We used GPAW with PBE0@PBE to calculate the band gap, ionisation energy and electron affinity of 10 films that contain cadmium, and the table summarizes what came out. The geometries used here come from earlier relaxations with PBEsol.

```
crystal,crystal structure,film,band gap (eV),ionisation energy (eV),electron affinity (eV)
ZnCd3HgTe5(010),Cm,6.8 Å,2.79,5.98,3.182
CdTe(110),zinc blende,16.1 Å,2.57,6.04,3.471
Zn2Cd2TeSe3(010),Cm,6.3 Å,3.35,6.54,3.185
CdSe(110),zinc blende,12.9 Å,2.65,6.61,3.965
Be2CdHgS4(11-20),P3m1,7.5 Å,3.51,6.83,3.325
Cd2SeS(11-20),P3m1,4.2 Å,3.86,7.01,3.155
ZnCd2S3(100),C2,18.0 Å,3.32,7.10,3.777
CdS(11-20),wurtzite,4.1 Å,4.03,7.18,3.159
CdZnS2(11-20),P3m1,3.9 Å,4.49,7.40,2.917
CdSnO3(11-20),R-3,8.2 Å,3.30,8.49,5.199
```

The band gap is largest for CdZnS2(11-20) (4.49 eV) and smallest for CdTe(110) (2.57 eV). The band gap tends to run against the electron affinity, being smaller for most crystals whose electron affinity is larger. CdSnO3(11-20) and CdTe(110) go against this tendency: with an electron affinity of 5.199 eV, CdSnO3(11-20) exceeds CdTe(110) (3.471 eV) in this respect, yet its band gap, 3.30 eV, is larger than that of CdTe(110), 2.57 eV. A similar electron affinity, 3.182 eV for ZnCd3HgTe5(010) and 3.155 eV for Cd2SeS(11-20), does not mean a similar band gap here: the values are 2.79 eV and 3.86 eV.